Using MACE with MACE-MPA-0, we computed distance to the site's neighbours and substitution energy for 18 point defects in crystals that contain nitrogen. The values follow.

```
crystal,crystal structure,defect,mean distance to neighbours (Å),substitution energy (eV)
YSc4N5,R-3m,"Si-doped, cell of 30 atoms",2.53,5.11
Sc2InN3,Immm,"S-doped, cell of 30 atoms",2.48,0.92
YIn3N4,Pm-3m,"O-doped, cell of 32 atoms",2.44,-3.61
YScGaN3,P3m1,"S-doped, −3% biaxial strain in the (0001) plane, cell of 24 atoms",2.44,1.57
ZrHfNbN3,Imm2,"O-doped, cell of 30 atoms",2.42,-1.56
Zr2N,P4_2/mnm,"O-doped, cell of 24 atoms",2.30,-1.59
AlIn5N6,P3m1,"O-doped, cell of 48 atoms",2.26,-2.75
HfTiN2,Cmmm,"W-doped, cell of 24 atoms",2.23,3.20
ZrTi2N3,P-3m1,"Hf-doped, cell of 24 atoms",2.23,-0.30
ZrTiN,Pmn2_1,"O-doped, cell of 24 atoms",2.22,-1.76
Ti3NbCN3,R3m,"Mo-doped, cell of 32 atoms",2.17,2.94
Ga5InN6,P3m1,"O-doped, cell of 36 atoms",2.08,-2.01
Al2GaN3,P3m1,"Sc-doped, cell of 48 atoms",2.05,0.09
Si2GeN4,Imma,"O-doped, cell of 28 atoms",2.02,-1.77
Ge2SiN4,R3m,"Al-doped, cell of 28 atoms",2.01,-0.66
Al3BN4,Cmc2_1,"Ge-doped, cell of 64 atoms",1.88,1.32
Si3N4,I-43d,"C-doped, cell of 28 atoms",1.80,2.45
BN,–,"C-doped, sheet, cell of 32 atoms",1.48,4.32
```

In this set, the substitution energy does not follow the distance to the site's neighbours in any clear way.